Crystals of three elements, with calculated density and formation energy

The table below gives density and formation energy for 14 crystals of three elements, calculated with LDA using GPAW 26.7.0.

| crystal | structure | density (g/cm³) | formation energy (eV/atom) |
|---|---|---|---|
| AgInTe2 | I-42d | 6.3 | -0.213 |
| NbRuN2 | P2/m | 9.5 | -0.581 |
| YInAu4 | F-43m | 14.2 | -0.482 |
| LiAl2Ir | Heusler | 8.0 | -0.733 |
| In5CuSe8 | F-43m | 6.2 | -0.461 |
| ZrHf3Se8 | C2/m | 7.4 | -1.215 |
| ZnGeO3 | R-3 | 6.4 | -1.916 |
| Si3Ge3Sn2 | P3m1 | 4.7 | 0.099 |
| Al3GaO6 | R3 | 4.7 | -3.091 |
| MgZnS2 | R3m | 3.2 | -1.193 |
| Mo2Si3Ge | Aem2 | 7.2 | -0.479 |
| SrLaSi4 | P2/c | 4.5 | -0.581 |
| SnPbO3 | cubic perovskite | 9.5 | -1.677 |
| Ga5CuSe8 | F-43m | 5.9 | -0.451 |

The density and the formation energy do not follow each other in any clear way here. Of the crystals listed, YInAu4 has the highest density (14.2 g/cm³) and MgZnS2 the lowest (3.2 g/cm³).